Young's modulus, minimum direct gap, bulk modulus and effective hole mass of crystals that contain lead

With r2SCAN+rVV10 in the unnamed code, the Young's modulus, minimum direct gap, bulk modulus and effective hole mass were calculated for 13 crystals that contain lead. The results are listed in the table.

| crystal | structure | Young's modulus (GPa) | minimum direct gap (eV) | bulk modulus (GPa) | hole mass (mₑ) |
|---|---|---|---|---|---|
| PbS | rock salt | 84.08 | 0.59 | 60.54 | 0.138 |
| RbPb2AsBr2 | P-6m2 | 36.18 | 0.43 | 31.80 | 0.441 |
| HfAl2PbO6 | P4/mmm | 342.19 | 3.49 | 220.35 | 0.474 |
| TaNbAl2Pb4O12 | I4/mmm | 288.51 | 1.45 | 196.67 | 0.481 |
| HfTiPb2O6 | P4mm | 150.32 | 3.27 | 133.86 | 0.542 |
| ZrGePb2O6 | Amm2 | 127.72 | 3.03 | 110.87 | 0.544 |
| TiSnPb2O6 | P4mm | 167.30 | 2.79 | 135.72 | 0.613 |
| ScPb2SbO6 | P4/mmm | 231.84 | 2.74 | 164.94 | 0.625 |
| PbSO4 | Pmn2_1 | 44.53 | 4.73 | 52.73 | 0.675 |
| WPbSe4 | I4_1/a | 22.09 | 0.84 | 35.73 | 0.734 |
| CdPbI4 | R-3m | 19.68 | 2.68 | 16.37 | 1.075 |
| SiPbS4 | P-4m2 | 41.66 | 1.07 | 31.82 | 1.132 |
| Pb3I5Br | P3m1 | 17.30 | 2.51 | 14.64 | 1.390 |

The bulk modulus ranges from 14.64 GPa for Pb3I5Br to 220.35 GPa for HfAl2PbO6. The bulk modulus and the Young's modulus tend to rise together. A higher bulk modulus is mostly found with a higher Young's modulus. WPbSe4 is an exception. Its bulk modulus is higher than that of RbPb2AsBr2 (35.73 GPa against 31.80 GPa). Yet its Young's modulus, 22.09 GPa, is lower than that of RbPb2AsBr2, 36.18 GPa. Of these crystals, 7 contain oxygen. Their mean bulk modulus is 145.02 GPa. For the others, it is 31.82 GPa.